For 9 films with (100) faces, the minimum direct gap and ionisation energy were calculated with optB88-vdW. The calculations were done in SIESTA. The table shows the results. Before these calculations, all structures were relaxed with r2SCAN.

| crystal | crystal structure | film | minimum direct gap (eV) | ionisation energy (eV) |
|---|---|---|---|---|
| AlGa2Sb3(100) | Imm2 | 6.5 Å | 0.6 | 4.734 |
| LaZnSbO(100) | P4/nmm | 4.2 Å | 0.7 | 3.564 |
| AlIn2As3(100) | I-4m2 | 10.5 Å | 1.0 | 5.021 |
| AlGa4As5(100) | Imm2 | 8.1 Å | 1.2 | 5.120 |
| Mg2Cd2HgTeSe4(100) | C2 | 4.8 Å | 1.4 | 5.838 |
| Ge(100) | P4_32_12 | 5.9 Å, H-capped | 1.4 | 5.308 |
| Sr2TiSnO6(100) | P4/mbm | 11.3 Å | 2.3 | 6.187 |
| LiC(100) | Immm | 10.9 Å | 3.6 | 6.102 |
| YClO(100) | P4/nmm | 5.8 Å | 4.0 | 6.069 |

In most cases, a higher ionisation energy goes with a larger minimum direct gap. One exception can be seen when Sr2TiSnO6(100) is compared with YClO(100). Sr2TiSnO6(100) has the higher ionisation energy, 6.187 eV against 6.069 eV. But its minimum direct gap is smaller, 2.3 eV against 4.0 eV. Among these crystals, the ionisation energy is highest for Sr2TiSnO6(100), with 6.187 eV. It is lowest for LaZnSbO(100), with 3.564 eV.